## Calculated mean nearest-neighbour distance and bulk modulus for crystals that contain titanium

Here are mean nearest-neighbour distance and bulk modulus for 11 crystals that contain titanium. Every value was calculated with PET-OMat-S, using UPET.

```json
[
  {"crystal": "TiNiF6", "structure": "Fm-3m", "mean nearest-neighbour distance (Å)": 1.90, "bulk modulus (GPa)": 89.0},
  {"crystal": "Ti5Co", "structure": "R-3m", "mean nearest-neighbour distance (Å)": 2.54, "bulk modulus (GPa)": 119.7},
  {"crystal": "Ti4CoNiCu2", "structure": "P4mm", "mean nearest-neighbour distance (Å)": 2.54, "bulk modulus (GPa)": 136.2},
  {"crystal": "MgTi4NiO8", "structure": "F-43m", "mean nearest-neighbour distance (Å)": 2.02, "bulk modulus (GPa)": 152.6},
  {"crystal": "Ti2TaNi2PdGe3", "structure": "Amm2", "mean nearest-neighbour distance (Å)": 2.48, "bulk modulus (GPa)": 162.3},
  {"crystal": "TiTaMoP3", "structure": "P3m1", "mean nearest-neighbour distance (Å)": 2.50, "bulk modulus (GPa)": 173.3},
  {"crystal": "TiTa2NbO8", "structure": "Cmmm", "mean nearest-neighbour distance (Å)": 2.03, "bulk modulus (GPa)": 206.4},
  {"crystal": "Hf2TiNbO8", "structure": "Cmm2", "mean nearest-neighbour distance (Å)": 2.04, "bulk modulus (GPa)": 208.9},
  {"crystal": "Ti3GaN4", "structure": "Pm-3m", "mean nearest-neighbour distance (Å)": 2.14, "bulk modulus (GPa)": 250.9},
  {"crystal": "Ti2Nb3CrN6", "structure": "P3m1", "mean nearest-neighbour distance (Å)": 2.14, "bulk modulus (GPa)": 254.8},
  {"crystal": "TiNbVN3", "structure": "P-6m2", "mean nearest-neighbour distance (Å)": 2.14, "bulk modulus (GPa)": 299.6}
]
```

For these crystals, knowing the mean nearest-neighbour distance tells you little about the bulk modulus. For TiNiF6 the bulk modulus is 89.0 GPa, the lowest in the set, whereas TiNbVN3 reaches 299.6 GPa, the highest. Averaged over the 3 crystals that contain nitrogen, the bulk modulus is 268.4 GPa, compared with 156.1 GPa for the rest. Whether every crystal here can be made is not something these calculations show. Some are known only on paper.